Results for films that contain hafnium: density of states near the Fermi level and work function

Using the unnamed code with HSE06, we computed the density of states near the Fermi level and work function of 11 films that contain hafnium. The table gives the values. Structure relaxation had been done in advance, with r2SCAN.

| crystal | crystal structure | film | DOS within 0.2 eV of the Fermi level (states/eV per atom) | work function (eV) |
|---|---|---|---|---|
| Hf2TaSi2(100) | P4/mbm | 10.2 Å | 0.500 | 3.9 |
| HfTi4N4(001) | I4/m | 6.3 Å | 0.247 | 2.5 |
| Y4HfN5(110) | I4/m | 16.0 Å | 0.213 | 1.9 |
| Hf3Si2(101) | P4/mbm | 9.6 Å | 0.550 | 3.7 |
| HfB2(10-11) | P6/mmm | 19.2 Å | 0.126 | 4.3 |
| ZrHfSn(10-10) | P-62m | 6.7 Å | 0.849 | 3.9 |
| HfCo4Ge6(100) | I-42m | 9.2 Å | 0.282 | 4.5 |
| Hf4BiAsP2(11-20) | P-6m2 | 5.6 Å | 0.216 | 4.0 |
| Hf2Si(100) | I4/mcm | 13.0 Å | 0.397 | 2.8 |
| Hf2In5(100) | P4/mbm | 10.2 Å | 0.554 | 3.8 |
| HfGaNi(10-10) | P-62m | 11.8 Å | 0.383 | 4.1 |

Across the table, the work function gave no clear indication of the density of states near the Fermi level. The density of states near the Fermi level was highest for ZrHfSn(10-10) (0.849 states/eV per atom) and lowest for HfB2(10-11) (0.126 states/eV per atom).